Calculated minimum optical phonon frequency, elastic constant C12 and transverse speed of sound of crystals that contain tellurium

For each of 14 crystals that contain tellurium, the table shows the minimum optical phonon frequency, elastic constant C12 and transverse speed of sound. These figures were computed with MACE-MPA-0, using MACE.

```
crystal	min. optical phonon at Γ (cm⁻¹)	C12 (GPa)	transverse speed of sound (km/s)
Ni2TeO6 (P4_2/mnm)	106.54	88.18	3.3
FeNi2TeO6 (R3)	146.37	146.77	3.3
Ge4Te3Se (P4/mmm)	-99.14	56.30	2.3
Al2CuAgTe4 (I-42m)	38.91	37.43	1.8
MgSnPbTe3 (P3m1)	41.62	24.08	1.8
MgPbTeSe (R3m)	52.16	29.22	1.8
GaAuTeSe (P4/mmm)	-51.78	63.72	1.8
PdTe2 (Pa-3)	41.94	40.45	1.7
Cd6TeSe2S3 (P3m1)	20.72	32.51	1.6
Pb3Te2S (I4/mmm)	-83.22	36.27	1.6
Cd2TeSe (P3m1)	31.21	29.99	1.5
MnCrTe2 (R3m)	32.32	31.17	1.4
Hg3TeSeS (P3m1)	21.31	29.02	1.4
CsTe2Se6 (R-3m)	-38.01	11.96	0.9
```

As a rule here, the transverse speed of sound is higher in crystals whose elastic constant C12 is higher. Cd6TeSe2S3 and MgSnPbTe3 go against this. Although Cd6TeSe2S3 has the higher elastic constant C12 of the two (32.51 GPa and 24.08 GPa), its transverse speed of sound of 1.6 km/s is lower than the 1.8 km/s of MgSnPbTe3. At one end of the elastic constant C12 column stands FeNi2TeO6 with 146.77 GPa. At the other end stands CsTe2Se6 with 11.96 GPa.

The table lists phonon frequencies. Any negative entry marks an imaginary frequency, and so a structure that is not stable in this form.